This page collects calculated mean nearest-neighbour distance, bulk modulus and Young's modulus for 7 crystals that contain germanium. The calculations used PET-OMat-S in UPET 0.3.1. Note on the mass column: these values come from the formulas, not from the calculations.

```
crystal        structure  mean nearest-neighbour distance (Å)  bulk modulus (GPa)  Young's modulus (GPa)  mean atomic mass (u)
CoNi6IrSi4Ge4         Pm                                 2.33               156.8                  167.7                    63
Si4Ge5Pb2C          P3m1                                 2.38                52.7                   27.8                    75
NiRuGe2           P4/mmm                                 2.59               163.5                   92.4                    76
Zn2FeRu3Ge2         I4mm                                 2.56               154.9                  151.0                    79
ZrSi2GeSn2N8          Pm                                 1.86               129.1                  127.8                    41
GaIr2Ge           P2_1/c                                 2.52               172.2                  166.5                   132
WSiGe               I4mm                                 2.65               189.5                  335.1                    95
```

The largest mean nearest-neighbour distance in the table belongs to WSiGe, at 2.65 Å. The smallest belongs to ZrSi2GeSn2N8, at 1.86 Å. In this table, mean nearest-neighbour distance and mean atomic mass tend to rise together. NiRuGe2 breaks the pattern when set beside GaIr2Ge. Its mean nearest-neighbour distance is larger (2.59 Å against 2.52 Å). Its mean atomic mass, however, is lower (76 u against 132 u).